For 12 crystals that contain tungsten I computed the densities of states near the Fermi level with PBE. The calculations were carried out in FLEUR, and the table summarizes the results. All calculations start from structures that I relaxed previously with PBEsol. The mean atomic mass is given for reference and comes from the chemical formula, not from any calculation.

```
crystal    structure  mean atomic mass (u)  DOS within 0.2 eV of the Fermi level (states/eV per atom)
ZrRuWN3          P-6                 69.69                                                      0.709
AlNi2W       Heusler                 82.05                                                      0.646
Ta2W2Mo         Fmm2                165.11                                                      0.551
W2N            P-31m                127.23                                                      0.535
TaW3N4          Pmm2                 98.56                                                      0.437
TaW2       CdI2 type                182.88                                                      0.431
HfW2CN2        P-3m1                 97.70                                                      0.422
NbWC2         P4/mmm                 75.19                                                      0.404
TaWC2           R-3m                 97.20                                                      0.368
NbW2CN2         P3m1                 83.44                                                      0.323
TiW2Si5Ge       I4mm                 69.84                                                      0.234
NbWCN           P3m1                 75.69                                                      0.136
```

The calculated density of states near the Fermi level is lowest for NbWCN, with 0.136 states/eV per atom, and highest for ZrRuWN3, with 0.709 states/eV per atom. I see no systematic connection between the density of states near the Fermi level and the mean atomic mass in these data. Splitting the table, the 3 crystals that contain niobium average 0.288 states/eV per atom in density of states near the Fermi level, while the others average 0.481 states/eV per atom. With mean atomic masses of 75.19 u and 75.69 u, NbWC2 and NbWCN are almost alike in this respect. Their densities of states near the Fermi level, however, are distinctly different: 0.404 states/eV per atom and 0.136 states/eV per atom.